The density, lattice parameter a, minimum optical phonon frequency and Young's modulus of 6 crystals of space group P-42m are given below. Each value is a calculated result. The calculations used SevenNet-l3i5 in SevenNet 0.13.0.

```
crystal	density (g/cm³)	a (Å)	min. optical phonon at Γ (cm⁻¹)	Young's modulus (GPa)
TaCuAg2Te4	6.198	6.5445	26.48	21
YAlGa2N4	4.906	4.7631	147.45	140
Si6SnC	3.263	5.4283	90.39	96
Sc3In5N8	5.508	4.9974	84.33	117
Zr2HfGeSe8	6.154	6.5820	64.59	37
Zr2HfGeS8	4.651	6.2577	63.35	60
```

YAlGa2N4 has the highest minimum optical phonon frequency in the table, at 147.45 cm⁻¹. TaCuAg2Te4 has the lowest, at 26.48 cm⁻¹. The minimum optical phonon frequency mostly grows with the Young's modulus. A few crystals may break this pattern. Compare Sc3In5N8 with Si6SnC. The Young's modulus is higher for Sc3In5N8, at 117 GPa against 96 GPa. The minimum optical phonon frequency of Sc3In5N8, 84.33 cm⁻¹, is nevertheless lower than that of Si6SnC, 90.39 cm⁻¹.